### Band gaps in a set of crystals with the zinc-blende structure

For 9 crystals with the zinc-blende structure, the table gives the band gaps. These values come from calculations with GLLB-SC, carried out in GPAW. The structures used here were not relaxed with the same method. They had been relaxed earlier with r2SCAN. The mean atomic mass is not a calculated result. It follows directly from the formula.

```
crystal  band gap (eV)  mean atomic mass (u)
AlN                6.0                  20.5
ZnS                3.7                  48.7
AlP                2.8                  29.0
AlAs               2.5                  51.0
AlSb               2.1                  74.4
ZrC                1.2                  51.6
SnC                1.1                  65.4
SiSn               1.0                  73.4
GaAs               1.0                  72.3
```

With one element exchanged for its heavier group partner each time, the band gap goes down throughout: AlN 6.0 eV, AlP 2.8 eV, AlAs 2.5 eV, AlSb 2.1 eV. The mean atomic mass and the band gap tend to run against each other. Where the mean atomic mass is higher, the band gap is mostly smaller.

AlSb does not fit this tendency: its mean atomic mass is higher than that of SnC (74.4 u against 65.4 u), yet its band gap is larger (2.1 eV against 1.1 eV). Averaged over the 4 crystals that contain aluminium, the band gap comes to 3.4 eV. For the remaining crystals the mean is 1.6 eV.